Debye temperature, band gap, elastic constant C44 and Poisson's ratio in a set of crystals that contain fluorine

Using VASP with r2SCAN+rVV10, we calculated the Debye temperature, band gap, elastic constant C44 and Poisson's ratio for 10 crystals that contain fluorine. The table shows what came out.

| crystal | structure | elastic Debye temperature (K) | band gap (eV) | C44 (GPa) | Poisson's ratio |
|---|---|---|---|---|---|
| HgF2 | fluorite | 208.9 | 1.38 | 13.62 | 0.41 |
| KMgF3 | cubic perovskite | 588.6 | 8.37 | 52.90 | 0.23 |
| NaF | rock salt | 554.5 | 7.41 | 34.83 | 0.23 |
| SrF2 | fluorite | 378.2 | 7.48 | 33.39 | 0.30 |
| KCoF3 | cubic perovskite | 353.7 | 0.00 | 34.56 | 0.38 |
| CdF2 | fluorite | 337.7 | 3.69 | 26.16 | 0.36 |
| BaScO2F | P4/mmm | 530.6 | 3.65 | 66.01 | 0.24 |
| BaGaO2F | P4/mmm | 515.7 | 1.71 | 89.89 | 0.25 |
| PbF2 | fluorite | 228.6 | 4.88 | 23.44 | 0.36 |
| KNiF3 | cubic perovskite | 479.6 | 2.35 | 37.26 | 0.29 |

Crystals with a higher Debye temperature mostly have a lower Poisson's ratio. The tendency does not hold everywhere. Compare KCoF3 and PbF2: the Debye temperature is 353.7 K for KCoF3 and 228.6 K for PbF2, while the Poisson's ratio is 0.38 for KCoF3 and 0.36 for PbF2, so the Poisson's ratio of KCoF3 is higher. KMgF3 has the highest Debye temperature here, 588.6 K, while HgF2 has the lowest Debye temperature, 208.9 K.